Listed below are 14 crystals that contain sodium together with their formation energy, band gap, density and volume per atom. Each value is the result of an LDA calculation performed in the unnamed plane-wave code.

| crystal | formation energy (eV/atom) | band gap (eV) | density (g/cm³) | volume per atom (Å³) |
|---|---|---|---|---|
| NaTaNbCuO6 (R3) | −2.536 | 0.9 | 6.914 | 10.96 |
| NaLaZr2O6 (Amm2) | −3.470 | 3.4 | 5.402 | 13.53 |
| Na2MgCd (P6_3/mmc) | 0.002 | 0.0 | 2.944 | 25.76 |
| NaAlTe2 (Amm2) | −0.458 | 0.0 | 4.679 | 27.07 |
| Na2TaNbO6 (P4/mmm) | −2.849 | 1.7 | 5.755 | 12.00 |
| NaTaO3 (cubic perovskite) | −2.922 | 2.3 | 6.973 | 12.00 |
| Na2MgHg (P6_3/mmc) | −0.156 | 0.0 | 4.566 | 24.63 |
| Na3InSe2 (Pmmm) | −0.592 | 0.0 | 3.206 | 29.50 |
| NaLaZr2O6 (Fm-3m) | −3.357 | 2.6 | 5.418 | 13.50 |
| Na2MgZn (P6_3/mmc) | 0.097 | 0.0 | 2.386 | 23.61 |
| NaNbO3 (cubic perovskite) | −2.776 | 1.7 | 4.537 | 12.00 |
| CsNa4 (Immm) | 0.038 | 0.0 | 1.682 | 44.41 |
| KNa3Ga6 (I4mm) | −0.124 | 0.0 | 3.821 | 22.87 |
| Na3InO2 (Pmmm) | −1.083 | 0.0 | 3.703 | 16.13 |

A higher density mostly goes together with a smaller volume per atom in this table. The tendency does not hold for NaAlTe2 and Na3InO2: with 4.679 g/cm³ the density of NaAlTe2 is higher than the 3.703 g/cm³ of Na3InO2, while the volume per atom of NaAlTe2, 27.07 Å³, is larger than that of Na3InO2, 16.13 Å³. Although NaAlTe2 has the larger volume per atom, it is the denser of the two because its atoms are heavier on average, at 76.29 u against 35.96 u for Na3InO2. The 7 crystals that contain oxygen have a mean volume per atom of 12.87 Å³, compared with 28.26 Å³ for the remaining ones. Along the series Na2MgZn 23.61 Å³, Na2MgCd 25.76 Å³, Na2MgHg 24.63 Å³, in which a single element is exchanged for the one below it in its group, the volume per atom shows no steady trend. At the two ends of the range in volume per atom are NaTaNbCuO6, with 10.96 Å³, and CsNa4, with 44.41 Å³.